We calculate the distance to the site's neighbours and maximum atomic spin moment of 8 point defects in crystals that contain aluminium with PBE, using VASP, and collect the results in the table below.

```
crystal	crystal structure	defect	mean distance to neighbours (Å)	max. spin moment of an atom (μB)
Mg2NbAlO6	R3	Fe-doped, cell of 40 atoms	2.1407	3.5
ScAl2InO6	R3	Mo-doped, cell of 40 atoms	2.1282	2.4
AlBO3	R-3c	Si-doped, cell of 40 atoms	1.6540	0.3
Al5GaN6	Cm	5.56% C	1.9652	0.3
MgAl2O4	spinel	Sb-doped, cell of 28 atoms	2.1896	0.3
Al3GaO6	R3	Hg-doped, cell of 40 atoms	2.2536	0.2
ZnAl6SnN8	Pm	C-doped, cell of 32 atoms	2.0057	0.1
La2AlGaO6	R-3	Zn-doped, cell of 40 atoms	2.0698	0.1
```

The distance to the site's neighbours and the maximum atomic spin moment show no clear relation in this table. Hg-doped Al3GaO6 has the largest distance to the site's neighbours in the table (2.2536 Å), and Si-doped AlBO3 has the smallest distance to the site's neighbours (1.6540 Å).